The following data cover 11 crystals that contain tin. For each crystal they give the effective electron mass and minimum direct gap, calculated with mBJ in VASP. Before these calculations, all structures had been relaxed with PBE.

```
crystal	structure	electron mass (mₑ)	minimum direct gap (eV)
CdSnO3	Cm	0.270	2.142
Mg2GeSnN4	Pc	0.291	2.954
Ba3HfSn2O9	P4/mmm	0.317	3.058
ZnSnO3	Ibam	0.443	3.265
HfSi2SnO8	Pmmm	0.390	3.330
Mg4Hf2SiSnN8	P1	0.459	3.785
SnSiO4	I4_1md	0.339	3.825
HfSnO4	Cmmm	0.413	3.917
SnSiO4	P6_3	0.781	5.246
Si4GeSnO12	C2	0.611	5.774
Si3SnO8	P-4	1.367	6.051
```

At 1.367 mₑ, the effective electron mass of Si3SnO8 is the largest in the set. At 0.270 mₑ, that of CdSnO3 is the smallest. Crystals with a larger effective electron mass tend to have a larger minimum direct gap. A counterexample is found in ZnSnO3 and SnSiO4 (I4_1md). With 0.443 mₑ against 0.339 mₑ, ZnSnO3 has the larger effective electron mass. With 3.265 eV against 3.825 eV, its minimum direct gap is still smaller than that of SnSiO4 (I4_1md). The mean effective electron mass is 0.658 mₑ over the 6 crystals that contain silicon. Over all other crystals it is 0.347 mₑ.